## Gap between filled and empty levels and maximum atomic spin moment of point defects in crystals that contain nitrogen

The table below lists the gap between filled and empty levels and maximum atomic spin moment of 9 point defects in crystals that contain nitrogen, all calculated with LDA in VASP. The structures used here come from an earlier relaxation with HSE06.

| crystal | crystal structure | defect | gap between filled and empty levels (eV) | max. spin moment of an atom (μB) |
|---|---|---|---|---|
| BeSiN2 | Pna2_1 | S-doped, cell of 64 atoms | 0.530 | 0.136 |
| Mg2PN3 | Cmc2_1 | Sb-doped, cell of 48 atoms | 0.135 | 0.240 |
| MgGeN2 | Pna2_1 | Bi-doped, cell of 32 atoms | 0.000 | 0.172 |
| Si3N4 | P31c | Ag-doped, cell of 56 atoms | 0.175 | 0.225 |
| Si2N2O | Cmc2_1 | Ir-doped, cell of 60 atoms | 0.384 | 0.524 |
| Mg2AsN3 | Cmc2_1 | Se-doped, cell of 48 atoms | 0.049 | 0.215 |
| CuPN2 | I-42d | Pd-doped, cell of 64 atoms | 0.305 | 0.526 |
| CN | Pnnm | Ga-doped, cell of 64 atoms | 0.000 | 0.155 |
| ZnCN2 | I-42d | Se-doped, cell of 32 atoms | 0.477 | 0.234 |

If we split the table, the 3 crystals that contain magnesium come to a mean gap between filled and empty levels of 0.061 eV, against 0.312 eV for all others. We looked for a connection between the maximum atomic spin moment and the gap between filled and empty levels in these data, but there is no clear one.